Below are 9 crystals that contain nickel. Their maximum atomic spin moments come from calculations with LDA, run in VASP 6.6.1. The crystal structures were relaxed beforehand with PBEsol, a different method from the one used for these values. The mean atomic mass follows from the formula alone. No calculation of the crystal is needed for it.

| crystal | max. spin moment of an atom (μB) | mean atomic mass (u) |
|---|---|---|
| Mn2NiSe2S (P3m1) | 3.7 | 59.76 |
| MnFeNi6 (Cmmm) | 3.0 | 57.87 |
| FeNi2Pd (P4/mmm) | 2.9 | 69.91 |
| Mg4CoNiIr10B4 (P4/m) | 1.6 | 109.01 |
| Sr2NiWO6 (Fm-3m) | 1.5 | 51.38 |
| LiNiO2 (I4_1/amd) | 0.7 | 24.41 |
| Mg6CoNi2 (P2) | 0.0 | 35.79 |
| Ni2CuO4 (spinel) | 0.0 | 34.99 |
| CrNiB8 (C2/m) | 0.0 | 19.72 |

The maximum atomic spin moment and the mean atomic mass tend to move together. A crystal with a larger maximum atomic spin moment usually has a higher mean atomic mass as well. Not every pair fits. Compare Mn2NiSe2S (maximum atomic spin moment 3.7 μB, mean atomic mass 59.76 u) with Mg4CoNiIr10B4 (maximum atomic spin moment 1.6 μB, mean atomic mass 109.01 u). The maximum atomic spin moment is larger for Mn2NiSe2S, and yet the mean atomic mass is lower.